## A comparison of phonon-limited resistivity at 300 K, electron–phonon coupling constant and volume per atom across crystals that contain titanium

For 18 crystals that contain titanium, the phonon-limited resistivity at 300 K, electron–phonon coupling constant and volume per atom were calculated with PBEsol using the unnamed plane-wave code, and the results are gathered in the following table.

| crystal | structure | resistivity from phonons at 300 K (μΩ cm) | electron–phonon coupling λ | volume per atom (Å³) |
|---|---|---|---|---|
| Ti3Sn | Pmmn | 114.3 | 0.72 | 17.38 |
| TiTaW2 | Cmm2 | 26.0 | 1.06 | 16.21 |
| TiMo | Cmmm | 16.8 | 0.77 | 15.40 |
| TiTaIrMo | F-43m | 10.4 | 0.17 | 15.39 |
| TiNb2Si2 | P4/mbm | 27.4 | 0.16 | 15.28 |
| ScTi2N | P6_3/mmc | 74.3 | 0.65 | 14.62 |
| TiSi | Pnma | 19.4 | 0.11 | 14.50 |
| TiTaAlC | P6_3mc | 14.6 | 0.19 | 13.82 |
| TiAlRu2 | Heusler | 22.1 | 0.49 | 13.67 |
| TiMoSi4 | P4/mmm | 20.8 | 0.39 | 13.55 |
| TiCu4Ag | F-43m | 58.3 | 0.67 | 12.95 |
| TiMoN | I-4m2 | 51.2 | 0.47 | 11.70 |
| Hf3TiN4 | Pm-3m | 16.7 | 0.83 | 10.97 |
| TiTa3C4 | Pmmm | 14.7 | 0.59 | 10.70 |
| TiNbC2 | P4/mmm | 16.0 | 0.52 | 10.50 |
| TiTa3N4 | P-6m2 | 36.6 | 0.43 | 10.39 |
| HfTi3N4 | P4/mmm | 20.9 | 0.82 | 9.93 |
| TiH2 | I4/mmm | 23.5 | 0.25 | 6.96 |

No clear relation between the electron–phonon coupling constant and the phonon-limited resistivity at 300 K emerges from these results. Within this set, TiTaW2 has the largest electron–phonon coupling constant, at 1.06, whereas TiSi has the smallest electron–phonon coupling constant, at 0.11.